Computed density of states near the Fermi level and work function across films with (010) faces

We ran LDA calculations in SIESTA for 12 films with (010) faces, and the table shows the resulting density of states near the Fermi level and work function. Structure relaxation was done in an earlier step, using PBEsol.

```
crystal,crystal structure,film,DOS within 0.2 eV of the Fermi level (states/eV per atom),work function (eV)
Hf2CN(010),Pmmn,6.8 Å,0.2,3.0
RuWO5(010),Amm2,7.8 Å,0.2,5.6
ZrTaN2(010),C2/m,7.6 Å,0.6,3.6
TiPdSi2(010),P2_1/m,7.0 Å,0.6,4.5
Co3PdPt2O6(010),C2/m,8.4 Å,0.6,4.7
TiAl4Ni(010),Amm2,5.9 Å,0.7,4.2
CrSb2(010),Pnnm,16.9 Å,0.8,4.7
FeNiB(010),Ima2,10.0 Å,0.8,3.8
MnCoSi(010),Pnma,3.6 Å,0.9,4.5
Co2SbAs(010),Cm,5.5 Å,1.1,4.8
MnFe2Co2(010),Imm2,3.5 Å,1.4,4.6
HfTa3(010),Cmmm,4.7 Å,1.7,4.3
```

In this table, work function and density of states near the Fermi level do not appear to be related in any clear way.